### Table of mean nearest-neighbour distance, maximum atomic spin moment and density of states near the Fermi level for films that contain antimony

The following table contains the mean nearest-neighbour distance, maximum atomic spin moment and density of states near the Fermi level of 11 films that contain antimony. These values were obtained by calculation with PBEsol, run in VASP.

| crystal | crystal structure | film | mean nearest-neighbour distance (Å) | max. spin moment of an atom (μB) | DOS within 0.2 eV of the Fermi level (states/eV per atom) |
|---|---|---|---|---|---|
| MnNiSb(110) | half-Heusler | 8.2 Å | 2.460 | 3.78 | 0.4 |
| NaMnSb(100) | P4/nmm | 4.3 Å | 2.731 | 3.46 | 0.6 |
| MnSb(11-20) | NiAs type | 4.0 Å | 2.596 | 3.01 | 0.7 |
| CrSb2(001) | Pnnm | 7.9 Å | 2.638 | 3.42 | 0.7 |
| Cr3NiSb4(10-10) | P-3m1 | 3.4 Å | 2.496 | 3.13 | 0.7 |
| MnNi2Sb(110) | Heusler | 6.3 Å | 2.520 | 3.77 | 0.7 |
| MnCo2Sb(110) | Heusler | 6.3 Å | 2.463 | 3.57 | 0.7 |
| TiFeSb(110) | – | 8 Å, Ti at the surface | 2.406 | 1.67 | 0.8 |
| CaMn2Sb2(11-20) | P-3m1 | 8.3 Å | 2.689 | 3.38 | 0.9 |
| CrFeSb2(10-10) | P-3m1 | 3.4 Å | 2.572 | 3.23 | 1.2 |
| Sm2SbO2(101) | I4/mmm | 3.7 Å | 2.383 | 5.15 | 3.4 |

Across these crystals, the mean nearest-neighbour distance varied without any evident pattern with respect to the maximum atomic spin moment. No crystal in the table exceeded Sm2SbO2(101) in maximum atomic spin moment (5.15 μB), and none fell below TiFeSb(110) (1.67 μB).